## Memo on distance to the site's neighbours, change in volume per atom and density of states near the Fermi level of point defects in crystals that contain zirconium

For 12 point defects in crystals that contain zirconium I calculated the distance to the site's neighbours, change in volume per atom and density of states near the Fermi level with LDA in VASP. The results are in the table that follows.

| crystal | crystal structure | defect | mean distance to neighbours (Å) | change in volume (%) | DOS within 0.4 eV of the Fermi level (states/eV per atom) |
|---|---|---|---|---|---|
| ZrHf3N4 | Imm2 | 8.33% Pb | 2.4365 | 2.7 | 0.3 |
| Zr6NiTe2 | P-62m | 8.33% Hf | 2.5391 | −0.3 | 0.7 |
| Zr3Ag3Sn2 | P4mm | 25% Al | 2.9322 | −1.8 | 0.5 |
| ZrTiW2Si4 | Pmm2 | Sb-doped, cell of 32 atoms | 2.9000 | 1.9 | 0.6 |
| ZrS | P4/nmm | Te-doped, cell of 32 atoms | 2.8206 | 2.5 | 0.6 |
| ZrPtSi2 | Pmn2_1 | 12.5% As | 2.7666 | 2.9 | 0.4 |
| ZrHfTiN3 | P3m1 | 16.7% F | 2.5083 | 10.2 | 0.4 |
| ZrNbCN | R3m | 25% S | 2.4664 | 6.3 | 0.2 |
| Zr5SiSb3 | P6_3/mcm | 16.7% Sn | 3.1562 | 0.1 | 0.4 |
| Zr | P6/mmm | 11.1% Ti | 3.0425 | −2.7 | 1.1 |
| ZrHfN2 | P-3m1 | Bi-doped, cell of 32 atoms | 2.4189 | 2.2 | 0.3 |
| ZrTiN2 | R-3m | B-doped, cell of 32 atoms | 2.2130 | 1.1 | 0.3 |

The distance to the site's neighbours ranges from 2.2130 Å for B-doped ZrTiN2 to 3.1562 Å for Zr5SiSb3 with 16.7% Sn. The data show a positive link between distance to the site's neighbours and density of states near the Fermi level, although some crystals may not follow it. An example against the trend: Zr5SiSb3 with 16.7% Sn has a larger distance to the site's neighbours than Zr6NiTe2 with 8.33% Hf, 3.1562 Å compared with 2.5391 Å, and still a lower density of states near the Fermi level, 0.4 states/eV per atom compared with 0.7 states/eV per atom. The 5 crystals that contain nitrogen have a mean distance to the site's neighbours of 2.4086 Å. For the others the mean is 2.8796 Å.